### Films with (11-20) faces compared by ionisation energy, electron affinity and minimum direct gap

For 9 films with (11-20) faces, the ionisation energy, electron affinity and minimum direct gap were calculated with HSE06@PBE, using GPAW. The results are collected in the table that follows. The geometries were not optimised in these calculations but taken from an earlier relaxation with PBE.

```
crystal,crystal structure,film,ionisation energy (eV),electron affinity (eV),minimum direct gap (eV)
Al2AsP(11-20),R3m,6.0 Å,5.872,4.858,1.0
Zn2CdHgS4(11-20),P3m1,6.0 Å,6.796,3.933,2.9
Cd2TeSe(11-20),P3m1,6.8 Å,6.098,3.780,2.3
GaP(11-20),wurtzite,7.8 Å,5.977,3.542,2.7
Mg3ZnO4(11-20),P3m1,4.9 Å,6.753,2.854,3.9
AlN(11-20),wurtzite,6.3 Å,6.750,2.727,4.0
Al2O3(11-20),R3m,6.1 Å,8.039,2.389,5.7
SrSnSe2(11-20),R-3m,4.4 Å,4.886,2.200,2.7
KBrO3(11-20),R3m,6.0 Å,7.927,1.638,6.4
```

The largest minimum direct gap in the table belongs to KBrO3(11-20) (6.4 eV), the smallest to Al2AsP(11-20) (1.0 eV). Read row by row, the table suggests that the minimum direct gap mostly follows the ionisation energy upward.

The trend fails for Zn2CdHgS4(11-20) against AlN(11-20): Zn2CdHgS4(11-20) leads in ionisation energy (6.796 eV against 6.750 eV), but its minimum direct gap is smaller (2.9 eV against 4.0 eV). The 3 crystals that contain oxygen have a mean minimum direct gap of 5.3 eV, the others one of 2.6 eV.